Listed below are 8 crystals that contain nickel with their formation energy, mean nearest-neighbour distance and Fermi velocity. These are calculated values, obtained with PBEsol in VASP 6.6.1.

| crystal | formation energy (eV/atom) | mean nearest-neighbour distance (Å) | mean Fermi velocity (×10⁵ m/s) |
|---|---|---|---|
| InNiAu2 (P4/mmm) | −0.10 | 2.8287 | 5.4 |
| InNiCuSn (F-43m) | 0.32 | 2.8098 | 7.1 |
| ZnNiAuRh (F-43m) | −0.09 | 2.5957 | 1.8 |
| VNiAu (Imm2) | −0.12 | 2.5728 | 3.2 |
| CoNiCu2 (R-3m) | 0.08 | 2.4686 | 3.0 |
| FeNiPBr (P3m1) | −0.22 | 2.3202 | 1.6 |
| CrNiP2 (P-3m1) | −0.52 | 2.2779 | 2.8 |
| CaNiO2 (P4/mmm) | −1.94 | 2.0172 | 2.5 |

There is a general tendency for the mean nearest-neighbour distance to be larger where the formation energy is higher. An exception can be seen in CoNiCu2, whose formation energy (0.08 eV/atom) is higher than that of InNiAu2 (−0.10 eV/atom), while its mean nearest-neighbour distance (2.4686 Å) is smaller than that of InNiAu2 (2.8287 Å). The formation energy is highest for InNiCuSn and lowest for CaNiO2, at 0.32 eV/atom and −1.94 eV/atom.

It is worth keeping in mind that not all of these crystals are necessarily possible to make. Calculations like these cannot tell, and some exist only on paper.